Below are calculated volume per atom and band gap for 14 crystals of space group Pmmm that contain tin. The values come from PBE calculations run in the unnamed plane-wave code.

```
crystal     volume per atom (Å³)  band gap (eV)
SiSn3Se8                   27.22          0.000
SiSn3O8                    11.46          0.844
SrHfSnPbO6                 14.14          3.246
GeSnO4                     11.24          0.453
SiSn3S8                    22.85          0.000
BaSrHfSnO6                 14.38          3.197
Mn2HgSn                    18.03          0.000
CoNiAuSn                   14.79          0.000
SrCaHfSnO6                 13.86          3.329
Sn3Pb3Te5S                 32.90          0.000
Si3SnO8                     9.20          2.777
SnPb3Se2S2                 28.13          0.000
SiGe2SnO8                  10.08          1.267
ZrHfSn2O8                  12.80          1.785
```

Where the volume per atom is larger, the band gap is usually smaller. The trend does not hold for BaSrHfSnO6 compared with GeSnO4. With a volume per atom of 14.38 Å³ against 11.24 Å³, BaSrHfSnO6 still has the larger band gap, 3.197 eV against 0.453 eV.

SrHfSnPbO6 versus SiGe2SnO8 is a further counterexample: the volume per atom is larger for SrHfSnPbO6 (14.14 Å³ against 10.08 Å³), whereas the band gap is larger for SrHfSnPbO6 (3.246 eV against 1.267 eV). The mean band gap is 3.257 eV for the 3 crystals that contain strontium and 0.648 eV for all others.